### Density, mean nearest-neighbour distance and elastic constant C44 of crystals that contain oxygen

I ran SG4 calculations in VASP for 8 crystals that contain oxygen, and the table collects the resulting density, mean nearest-neighbour distance and elastic constant C44. The mean atomic mass is listed for reference. It is fixed by the formula rather than computed.

| crystal | density (g/cm³) | mean nearest-neighbour distance (Å) | mean atomic mass (u) | C44 (GPa) |
|---|---|---|---|---|
| TeO3 (R-3c) | 6.23 | 1.933 | 44 | 164.9 |
| BaGeO3 (cubic perovskite) | 7.19 | 2.114 | 52 | 150.1 |
| SrGeO3 (cubic perovskite) | 6.27 | 2.061 | 42 | 148.7 |
| MgAl2O4 (spinel) | 3.56 | 1.924 | 20 | 142.1 |
| MgGa2O4 (spinel) | 5.18 | 1.979 | 33 | 111.5 |
| Ca2MgO3 (P-3m1) | 3.46 | 2.280 | 25 | 85.0 |
| AlO (I4/mmm) | 2.79 | 1.921 | 21 | 44.1 |
| InO (I4/mmm) | 5.96 | 2.197 | 65 | 21.6 |

At the top end of the elastic constant C44 column sits TeO3 with 164.9 GPa. At the bottom end sits InO with 21.6 GPa. If you compare densities and elastic constants C44, the crystals with the higher densities mostly also have the higher elastic constants C44. An example that does not fit is InO against MgAl2O4: 5.96 g/cm³ against 3.56 g/cm³ in density, but 21.6 GPa against 142.1 GPa in elastic constant C44, so the elastic constant C44 of InO is lower.